### Computed densities of states near the Fermi level of crystals that contain selenium

The following table covers 11 crystals that contain selenium and gives their densities of states near the Fermi level as calculated with rSCAN in GPAW. We relax all structures with PBE+D3(BJ) before these calculations. The mean atomic mass column reflects the formula of each crystal, not a computed value.

| crystal | DOS within 0.2 eV of the Fermi level (states/eV per atom) | mean atomic mass (u) |
|---|---|---|
| PtSnSe4 (C2/m) | 0.1 | 104.9 |
| VWSe4 (P-6m2) | 0.1 | 91.8 |
| TiSeS (P6_3mc) | 0.2 | 53.0 |
| TaBiSe2S2 (Cm) | 0.2 | 102.0 |
| ScVTe2Se2 (P-6m2) | 0.4 | 84.8 |
| TaWSe4 (P-6m2) | 0.4 | 113.4 |
| NbVSe4 (P-6m2) | 0.5 | 76.6 |
| ScPTe2Se2 (P-6m2) | 0.6 | 81.5 |
| TaReSe4 (P-6m2) | 0.7 | 113.8 |
| ReSeS (P-6m2) | 0.8 | 99.1 |
| NbSe2 (R3m) | 0.8 | 83.6 |

In this set the mean atomic mass does not follow the density of states near the Fermi level in any clear way.